# Overview of work function and density of states near the Fermi level for sheets that contain sulfur

Here we collect 16 sheets that contain sulfur and their work function and density of states near the Fermi level. Every value was calculated with PBE, using SIESTA 5.4.2.

```
crystal    work function (eV)  DOS within 0.2 eV of the Fermi level (states/eV per atom)
Ti2SeS2                  4.59                                                      0.812
WS2                      4.94                                                      0.402
MoS2                     5.09                                                      0.460
Fe2SeS2                  5.11                                                      1.001
NbPtSe2S2                5.18                                                      0.519
Cr2SeS2                  5.23                                                      0.647
NiSBr                    5.28                                                      0.686
TaSnSe2S2                5.53                                                      0.418
MoSnS4                   5.79                                                      0.376
NbVS4                    5.86                                                      0.434
NbWS4                    5.88                                                      0.450
NbGaS4                   5.91                                                      0.591
TaMoS4                   5.95                                                      0.439
VMoS4                    6.02                                                      0.523
TiNbS4                   6.03                                                      0.495
ZrMoS4                   6.19                                                      0.618
```

There is no clear pattern linking the density of states near the Fermi level to the work function in this table. Averaged over the 5 crystals that contain selenium, the density of states near the Fermi level is 0.679 states/eV per atom. For the rest it is 0.498 states/eV per atom.